**Computed change in volume per atom, substitution energy and density of states near the Fermi level for point defects in crystals that contain vanadium**

The following table contains the change in volume per atom, substitution energy and density of states near the Fermi level of 18 point defects in crystals that contain vanadium. These values were obtained by calculation with r2SCAN, run in the unnamed plane-wave code.

```
crystal,crystal structure,defect,change in volume (%),substitution energy (eV),DOS within 0.4 eV of the Fermi level (states/eV per atom)
TiV3O8,Cmmm,"N-doped, cell of 24 atoms",2.693,3.19,0.244
VB2,P6/mmm,"Ga-doped, cell of 24 atoms",5.851,4.29,0.387
TiVGe4,F222,"Nb-doped, cell of 36 atoms",1.024,-0.63,0.418
TiVSi4,Amm2,"Zr-doped, cell of 36 atoms",1.784,0.15,0.434
VSi2,P6_422,"Bi-doped, cell of 27 atoms",4.427,3.81,0.447
VMo4Si2Ge,I4/mcm,"Al-doped, cell of 32 atoms",0.013,-0.45,0.571
VIr3,Cu3Au type,"Ru-doped, cell of 32 atoms",-0.118,0.37,0.590
VRuN,I-4m2,"Se-doped, cell of 30 atoms",4.850,2.84,0.734
V3Cu2,I4/mmm,"Pd-doped, cell of 25 atoms",1.064,-0.67,0.752
VPt3,I4/mmm,"Pd-doped, cell of 32 atoms",-0.110,0.12,0.844
V3Co,Pm-3n,"Nb-doped, cell of 32 atoms",1.367,0.54,0.945
VRh,P4/mmm,"Ni-doped, cell of 32 atoms",-0.776,0.44,1.019
V3Pt,Pm-3n,"Ta-doped, cell of 32 atoms",1.183,0.20,1.145
V7Co,Im-3m,"Zr-doped, cell of 32 atoms",1.979,1.48,1.252
V3Pd,Pm-3n,"Mo-doped, cell of 32 atoms",0.584,0.36,1.261
V15Ru,Pm-3m,"Fe-doped, cell of 32 atoms",-0.997,-0.05,1.308
V5Mo,P-3m1,"Hf-doped, cell of 36 atoms",1.772,1.01,1.333
V,bcc,"Bi-doped, cell of 32 atoms",2.444,0.46,1.393
```

- The table showed a tendency for the change in volume per atom to be larger in crystals where the substitution energy was higher.
- Compared with Pd-doped V3Cu2, Ni-doped VRh had a higher substitution energy, 0.44 eV against −0.67 eV, and yet a smaller change in volume per atom, −0.776 % against 1.064 %, contrary to the tendency.
- A further exception was Ru-doped VIr3: its substitution energy of 0.37 eV was higher than that of Nb-doped TiVGe4 (−0.63 eV), yet its change in volume per atom (−0.118 %) was smaller than the 1.024 % found for Nb-doped TiVGe4.
- The highest substitution energy in the table was that of Ga-doped VB2 (4.29 eV), and the lowest was that of Pd-doped V3Cu2 (−0.67 eV).

The defects carried no charge, and their energies were taken relative to the pure elements with which atoms were exchanged.